### A table of crystals of space group P3m1 that contain oxygen and their density, mean nearest-neighbour distance and band gap

Here are 9 crystals of space group P3m1 that contain oxygen with their density, mean nearest-neighbour distance and band gap. None of these numbers were measured. They come from LDA calculations run in VASP. The mean atomic mass is simply worked out from the chemical formula, not from the calculations.

```
crystal    mean atomic mass (u)  density (g/cm³)  mean nearest-neighbour distance (Å)  band gap (eV)
Tl2CO                     109.2           10.240                                 2.24           0.00
LaGdO3                     68.8            7.871                                 2.32           3.12
ZnCdO2                     52.4            6.484                                 1.99           0.00
GdScO3                     50.0            6.888                                 2.14           3.04
MnCdO2                     49.8            5.962                                 2.01           0.00
BaSiCO                     48.4            4.567                                 2.02           0.00
Ga2CuAgO4                  46.9            6.434                                 1.90           0.00
Ga2CO                      41.9            5.802                                 1.95           0.00
CaZrO3                     35.9            4.940                                 2.12           3.56
```

At the top for density stands Tl2CO, with 10.240 g/cm³. At the bottom stands BaSiCO, with 4.567 g/cm³. In most cases, the crystal with the higher mean atomic mass also has the higher density. The tendency does not hold for BaSiCO and Ga2CO. With 48.4 u against 41.9 u, BaSiCO has the higher mean atomic mass, but with 4.567 g/cm³ against 5.802 g/cm³, its density is lower. BaSiCO has the heavier atoms, but it is still less dense than Ga2CO. Density is the mean atomic mass over the volume per atom. The volume per atom of BaSiCO is 17.581 Å³, and that of Ga2CO is 11.981 Å³. The larger volume decides the matter.